**Calculated lattice parameter a, density and density of states near the Fermi level for crystals of space group F-43m that contain hydrogen**

What follows is a table of lattice parameter a, density and density of states near the Fermi level for 7 crystals of space group F-43m that contain hydrogen, computed with PBEsol in GPAW 26.7.0.

<table>
<tr><th>crystal</th><th>a (Å)</th><th>density (g/cm³)</th><th>DOS within 0.2 eV of the Fermi level (states/eV per atom)</th></tr>
<tr><td>BaAlCuH6</td><td>7.438</td><td>3.775</td><td>0.077</td></tr>
<tr><td>BaInCuH6</td><td>7.677</td><td>4.723</td><td>0.126</td></tr>
<tr><td>TiCuPbH6</td><td>7.245</td><td>5.671</td><td>0.427</td></tr>
<tr><td>BaGaCuH6</td><td>7.446</td><td>4.450</td><td>0.123</td></tr>
<tr><td>SrTiCuH6</td><td>7.405</td><td>3.354</td><td>0.822</td></tr>
<tr><td>BaTiCuH6</td><td>7.575</td><td>3.894</td><td>0.852</td></tr>
<tr><td>BaAlAuH6</td><td>7.695</td><td>5.355</td><td>0.126</td></tr>
</table>

BaAlAuH6 has the largest lattice parameter a here (7.695 Å), and TiCuPbH6 the smallest (7.245 Å). Comparing lattice parameter a with density across the table, I don't see a clear pattern.

Averaged over the 3 crystals that contain titanium, the lattice parameter a is 7.408 Å, compared with 7.564 Å for the rest. With only one element changing down its group, BaAlCuH6 7.438 Å, BaGaCuH6 7.446 Å, BaInCuH6 7.677 Å, the lattice parameter a rises each time.